## Calculated volume per atom, density and formation energy of crystals that contain germanium

Calculations with SevenNet-0, carried out in SevenNet, provided the volume per atom, density and formation energy of the 16 crystals that contain germanium given in the table. Calculations of this kind do not show whether all of these crystals can be made, and some of them exist only on paper.

| crystal | volume per atom (Å³) | density (g/cm³) | formation energy (eV/atom) |
|---|---|---|---|
| Si3Ge5 (P3m1) | 22.289 | 4.166 | -0.0122 |
| SiGe (R3m) | 21.978 | 3.805 | -0.0069 |
| TaGe (rock salt) | 17.373 | 12.119 | -0.1359 |
| WGe2 (P6_222) | 15.380 | 11.844 | 0.0105 |
| NiPt6Ge (P4/mmm) | 15.010 | 18.003 | -0.1749 |
| Hf2GeN4 (Pm) | 14.921 | 7.721 | -1.0350 |
| W2MoSi3Ge3 (Cm) | 14.545 | 9.714 | -0.2540 |
| Ru2SiGe (P2_1) | 14.071 | 8.935 | -0.5117 |
| HfGeO3 (Amm2) | 14.037 | 7.077 | -2.4735 |
| W3MoSi7Ge (I4mm) | 13.891 | 9.132 | -0.3911 |
| NiPdSiGe (P4mm) | 13.886 | 7.947 | -0.3433 |
| Co3PdSi2Ge2 (Pm) | 13.249 | 7.593 | -0.4204 |
| Co2SiGe (P2_1/m) | 12.372 | 7.334 | -0.3999 |
| ZrHf2GeO8 (I-42m) | 11.149 | 8.053 | -3.0496 |
| ZrGe3O8 (P2/m) | 10.599 | 5.707 | -2.0305 |
| Si3GeO8 (Immm) | 8.426 | 4.678 | -2.3771 |

In general, a larger volume per atom is accompanied by a higher formation energy. Counter to this tendency, the formation energy of Hf2GeN4 (-1.0350 eV/atom) is lower than that of NiPdSiGe (-0.3433 eV/atom), even though the volume per atom of Hf2GeN4 is larger (14.921 Å³ vs 13.886 Å³). When the crystals are divided according to whether they contain oxygen, the mean formation energy is -2.4827 eV/atom for the 4 that do and -0.3062 eV/atom for those that do not. Of the crystals listed, WGe2 has the highest formation energy (0.0105 eV/atom) and ZrHf2GeO8 the lowest formation energy (-3.0496 eV/atom). A similar volume per atom does not imply a similar formation energy, as the comparison of HfGeO3 (14.037 Å³, -2.4735 eV/atom) with W3MoSi7Ge (13.891 Å³, -0.3911 eV/atom) shows.